# Table of minimum direct gap, minimum optical phonon frequency, electronic permittivity and maximum zone-centre phonon frequency without LO shift for crystals that contain magnesium

The following table gathers 7 crystals that contain magnesium, together with their minimum direct gap, minimum optical phonon frequency, electronic permittivity and maximum zone-centre phonon frequency without LO shift as calculated at the r2SCAN level in the unnamed code.

| crystal | structure | minimum direct gap (eV) | min. optical phonon at Γ (cm⁻¹) | electronic relative permittivity | max. phonon at Γ, no LO shift (cm⁻¹) |
|---|---|---|---|---|---|
| MgZn2O3 | P3m1 | 1.7 | 57.27 | 3.7 | 631.84 |
| MgZnO2 | R3m | 2.0 | 74.62 | 3.5 | 630.33 |
| MgZnSe2 | R3m | 2.2 | 42.13 | 5.2 | 328.77 |
| MgZnS2 | R3m | 3.0 | 58.71 | 4.5 | 395.14 |
| MgC2 | rutile | 3.3 | -109.68 | 3.9 | 1977.68 |
| CaMgC2O6 | R-3 | 6.2 | 152.34 | 2.7 | 1453.27 |
| MgF2 | rutile | 8.1 | 84.53 | 2.0 | 517.50 |

The minimum optical phonon frequency is highest for CaMgC2O6, at 152.34 cm⁻¹, and lowest for MgC2, at -109.68 cm⁻¹. If you plot the electronic permittivity against the minimum optical phonon frequency, most points follow a falling trend, so a higher minimum optical phonon frequency usually means a lower electronic permittivity. Contrary to this tendency, MgZnSe2 has a higher minimum optical phonon frequency than MgC2 (42.13 cm⁻¹ against -109.68 cm⁻¹), while its electronic permittivity is higher (5.2 against 3.9).

A negative number in this table of phonon frequencies does not describe a real vibration with a minus sign but an imaginary frequency, and its presence means the structure would not stay in this form.